## Crystals that contain aluminium: band gap and effective hole mass

Calculated band gap and effective hole mass of 8 crystals that contain aluminium (vdW-DF-cx, SIESTA). Structures were relaxed beforehand with PBE. The mean atomic mass requires no calculation, only the formula.

\begin{tabular}{lrrrr}
\hline
crystal & structure & mean atomic mass (u) & band gap (eV) & hole mass (mₑ) \\
\hline
Al2In2BN5 & R3m & 36 & 0.46 & 0.48 \\
GaAlSb2 & Cm & 85 & 0.48 & 0.08 \\
ScAlN2 & C2/m & 25 & 0.74 & 0.43 \\
Al7Sb4P3 & C2 & 55 & 1.16 & 0.29 \\
Y2Al2BN5 & R3m & 31 & 1.23 & 4.55 \\
Sc2Al2BN5 & R3m & 22 & 2.12 & 5.57 \\
ScAlInN3 & Cc & 38 & 2.14 & 1.03 \\
LaYAl2O6 & P4/mmm & 38 & 3.06 & 1.34 \\
\hline
\end{tabular}

At 5.57 mₑ, the effective hole mass of Sc2Al2BN5 is the largest effective hole mass in the table. At 0.08 mₑ, that of GaAlSb2 is the smallest effective hole mass. As the mean atomic mass rises, the effective hole mass mostly falls.

Compared with ScAlN2, LaYAl2O6 has the higher mean atomic mass (38 u against 25 u), yet its effective hole mass of 1.34 mₑ is larger than the 0.43 mₑ of ScAlN2. For the 3 crystals that contain boron, the effective hole mass averages 3.53 mₑ. The remaining crystals average 0.63 mₑ.